This table holds calculated density and mean nearest-neighbour distance for 14 crystals that contain boron. The calculations used PBEsol and were run in VASP. Unlike the other columns, the mean atomic mass follows directly from the formula.

| crystal | structure | density (g/cm³) | mean nearest-neighbour distance (Å) | mean atomic mass (u) |
|---|---|---|---|---|
| Al5BP3N3 | Cm | 2.809 | 1.9475 | 23 |
| Na6B2Se5S | P1 | 3.051 | 2.3454 | 42 |
| MgB2C2 | P-3m1 | 3.162 | 1.7854 | 14 |
| ScB2N3 | C2/m | 3.412 | 1.5650 | 18 |
| Sc5BN6 | P3m1 | 3.422 | 1.9588 | 27 |
| LiBSe2 | Cm | 3.782 | 2.0731 | 44 |
| Al2GaBAs4 | P3m1 | 4.390 | 2.3118 | 54 |
| GaB2As3 | Imm2 | 5.388 | 2.1324 | 53 |
| GaInB2N4 | P4/mmm | 5.985 | 1.8250 | 33 |
| GaIn2BTe6 | P-6m2 | 6.110 | 2.6609 | 108 |
| InBN2 | P-4m2 | 6.435 | 1.7761 | 38 |
| YPd2B2C | I4/mmm | 7.489 | 1.9158 | 56 |
| NbFeB | P-62m | 8.253 | 2.2538 | 53 |
| TaGe2B | P3m1 | 8.396 | 2.2915 | 84 |

A higher mean atomic mass tends to go with a larger mean nearest-neighbour distance. This is a tendency, not a strict rule. An exception: YPd2B2C has a higher mean atomic mass than Na6B2Se5S (56 u against 42 u), yet its mean nearest-neighbour distance of 1.9158 Å is smaller than the 2.3454 Å of Na6B2Se5S. GaIn2BTe6 and ScB2N3 mark the two ends of the mean nearest-neighbour distance range. The value is 2.6609 Å for GaIn2BTe6 and 1.5650 Å for ScB2N3.